# Crystals of 5 elements: mean nearest-neighbour distance and density

Using PET-OMat-S in UPET, the mean nearest-neighbour distance and density were calculated for 10 crystals of 5 elements, and these values make up the table below. It should be said that the mean atomic mass does not come from the calculations but simply from the formula of each crystal.

```
crystal	mean nearest-neighbour distance (Å)	density (g/cm³)	mean atomic mass (u)
Mg2Sc2AlGaO8 (Pm)	1.962	3.8	25.9
Na4Cr2NiPdF14 (C2/m)	2.046	3.5	28.5
NaSr2LaTi4O12 (P-42m)	2.092	5.0	36.0
YSc8Ga2InN12 (C2/m)	2.228	5.1	36.3
MgZn3Ge2Sn2N8 (P1)	1.971	5.7	44.7
Al4NiCuRhRu (Pmm2)	2.549	6.9	54.3
Ba2Ca2Cu3HgO8 (P4/mmm)	2.128	5.9	54.6
BaNbCrPbO6 (F-43m)	2.193	7.3	58.5
NiPd2PtSi2Ge2 (Pm)	2.436	9.1	83.5
RbYb2TlSe2S2 (R3m)	2.912	6.4	107.3
```

In most cases, the crystals with a larger mean nearest-neighbour distance are also the ones whose mean atomic mass is higher, so the two properties tend to rise together. NaSr2LaTi4O12 does not follow this trend, however: its mean nearest-neighbour distance is larger than that of MgZn3Ge2Sn2N8 (2.092 Å against 1.971 Å), yet its mean atomic mass, 36.0 u, is lower than the 44.7 u of MgZn3Ge2Sn2N8. The mean nearest-neighbour distance ranges from 1.962 Å for Mg2Sc2AlGaO8, which has the smallest mean nearest-neighbour distance, up to 2.912 Å for RbYb2TlSe2S2, which has the largest mean nearest-neighbour distance. Whether all of these crystals can be made is not something these calculations can show, and some of them are purely hypothetical.